**Calculated volume per atom and formation energy of crystals of space group P4mm**

We list 14 crystals of space group P4mm in the table below. Each row shows the volume per atom and formation energy of one crystal. These values were computed with SevenNet-l3i5 in SevenNet. A calculated result does not prove that a crystal can be made. Some of these crystals exist only on paper.

| crystal | volume per atom (Å³) | formation energy (eV/atom) |
|---|---|---|
| Ta3Mo3N4 | 11.8 | -0.767 |
| Al4CoNi2Pt | 12.6 | -0.744 |
| HfPbO3 | 14.5 | -2.569 |
| MnAlCdCu | 14.9 | -0.060 |
| ScHf3Al12 | 17.3 | -0.424 |
| InCuO2 | 13.9 | -0.770 |
| Pd6Si5Ge | 15.0 | -0.435 |
| LaCeTa2SeS | 25.2 | -0.705 |
| Sr2ZrHfO6 | 14.6 | -3.279 |
| Fe2Co3Ag3 | 14.1 | 0.174 |
| CaPd2AsP | 18.4 | -0.791 |
| Fe2Co3Ni3 | 11.1 | -0.047 |
| AlFeCoNi | 11.6 | -0.352 |
| MnCoPt6 | 15.0 | -0.216 |

In this table, the formation energy and the volume per atom show no clear relation. Consider the 3 crystals that contain oxygen. Their formation energy has a mean of -2.206 eV/atom. The other crystals have a mean formation energy of -0.397 eV/atom. The highest formation energy belongs to Fe2Co3Ag3. The lowest formation energy belongs to Sr2ZrHfO6.